**Calculated density, mean nearest-neighbour distance and formation energy for crystals that contain aluminium**

Entries: 6 crystals that contain aluminium. For each, density, mean nearest-neighbour distance and formation energy as calculated with LDA (CP2K).

\begin{tabular}{lrrrr}
\hline
crystal & structure & density (g/cm³) & mean nearest-neighbour distance (Å) & formation energy (eV/atom) \\
\hline
Y2AlBN4 & Pmm2 & 4.7 & 1.826 & -1.167 \\
Al3Ga4As7 & R3m & 4.7 & 2.434 & -0.401 \\
AlGaIn2Te2Se2 & Pm & 5.3 & 2.556 & -0.415 \\
Y3AlInN5 & R3m & 6.4 & 2.300 & -1.515 \\
Al2CoCu & P4/mmm & 6.3 & 2.449 & -0.447 \\
AlGaInSb3 & P3m1 & 5.3 & 2.658 & -0.135 \\
\hline
\end{tabular}

The largest mean nearest-neighbour distance belongs to AlGaInSb3 (2.658 Å) and the smallest to Y2AlBN4 (1.826 Å). In most rows a larger mean nearest-neighbour distance goes with a higher formation energy. AlGaIn2Te2Se2 vs Al3Ga4As7: the mean nearest-neighbour distance of AlGaIn2Te2Se2 is larger (2.556 Å vs 2.434 Å), its formation energy lower (-0.415 eV/atom vs -0.401 eV/atom). Contrary to the trend.

With LDA, volumes usually come out a little small and densities a little high compared with measurement.